This table gathers calculated values of band gaps for 14 crystals of three elements. The calculations used PBEsol and were run in GPAW with local orbitals. The crystal structures were relaxed beforehand with PBE. We list the mean atomic mass for reference. It follows from the formula.

```
crystal	structure	mean atomic mass (u)	band gap (eV)
GaAuTe2	P4/nmm	130.47	0.000
Pt2SiGe	Pmn2_1	122.72	0.000
HfAu4S4	I-42m	121.62	0.000
Ta2CN	P4/nmm	96.98	0.000
MoPb2O5	C2/m	73.79	2.801
MnGa2Se4	I-42m	72.90	0.542
Hf2SnO6	Immm	63.52	1.731
Fe3Au3O8	R32	63.32	0.000
HfTiO4	I-4m2	48.39	2.090
Al2AsP	Cm	39.96	1.405
SnSiO4	I4_1/amd	35.13	1.624
CaMoO4	I4_1/a	33.34	3.144
MgZnF4	Cmmm	27.61	4.602
Si2GeC3	P6_3mc	27.47	1.862
```

For the 3 crystals that contain gold, the band gap averages 0.000 eV. The other crystals average 1.800 eV. As a general tendency, the mean atomic mass is lower in crystals whose band gap is larger. An exception appears for MoPb2O5 and Al2AsP, where MoPb2O5 has the larger band gap (2.801 eV against 1.405 eV) but a higher mean atomic mass (73.79 u against 39.96 u).